## The elastic constant C33 and bulk modulus of crystals of space group I4mm that contain germanium from calculation

The table lists the elastic constant C33 and bulk modulus of 8 crystals of space group I4mm that contain germanium. I calculated all values with PET-OMat-S in UPET.

| crystal | C33 (GPa) | bulk modulus (GPa) |
|---|---|---|
| NaPtGe3 | 109 | 65 |
| SrNiGe3 | 119 | 73 |
| CeCo2GeSn | 134 | 95 |
| GdCo2GeSn | 147 | 97 |
| CeNi2SiGe | 180 | 121 |
| Ni4Pd3SiGe4 | 241 | 143 |
| VSiGe | 264 | 150 |
| Nb2VSi5Ge | 306 | 152 |

Sorted by bulk modulus, the crystals stand in exactly the same order as sorted by elastic constant C33, without exception. For the crystals that contain silicon, 4 in all, the mean bulk modulus comes to 142 GPa, against 82 GPa for the remaining ones. At the top of the bulk modulus range is Nb2VSi5Ge with 152 GPa, and at the bottom is NaPtGe3 with 65 GPa.